I calculated the densities of 12 crystals that contain boron with PBE in the unnamed plane-wave code and list the results in the table below. The column of mean atomic masses reflects only the composition given by each formula, not the calculations.

| crystal | structure | density (g/cm³) | mean atomic mass (u) |
|---|---|---|---|
| B3F2 | P4/mbm | 2.3 | 14.1 |
| Si3B5 | P-4m2 | 2.5 | 17.3 |
| ScB2P3 | Cmc2_1 | 2.9 | 26.6 |
| Al3BAs4 | I-42m | 3.9 | 48.9 |
| AlB2As3 | P4/mmm | 3.9 | 45.6 |
| MnB6 | P6/m | 4.0 | 17.1 |
| Al3BSb2 | Imm2 | 4.1 | 55.9 |
| Zn2BF | P6/mmm | 4.8 | 40.1 |
| B2As3 | Cmc2_1 | 5.2 | 49.3 |
| SrPtB2 | P4/mmm | 7.8 | 76.1 |
| WB5 | P6/mmm | 8.2 | 39.6 |
| PbB2 | P4/nmm | 8.6 | 76.3 |

Of all entries, PbB2 has the highest density (8.6 g/cm³) and B3F2 the lowest (2.3 g/cm³). Crystals with a higher density tend to have a higher mean atomic mass as well.

An exception is found for WB5 and Al3BSb2: the density of WB5 is higher (8.2 g/cm³ against 4.1 g/cm³), yet its mean atomic mass is lower (39.6 u against 55.9 u). Although the atoms of Al3BSb2 are heavier, it is the less dense of the two, because they take up more room: 22.9 Å³ per atom against 8.1 Å³ for WB5. Since density is the mean atomic mass divided by the volume per atom, this larger volume fully accounts for the result. Likewise, the density of MnB6 (4.0 g/cm³) is higher than that of ScB2P3 (2.9 g/cm³), while the mean atomic mass of MnB6 (17.1 u) is lower than that of ScB2P3 (26.6 u). The lower density of ScB2P3 compared with MnB6 comes from its larger volume per atom, 15.0 Å³ against 7.2 Å³. Density equals the mean atomic mass over the volume per atom, so the extra room outweighs the heavier atoms of ScB2P3.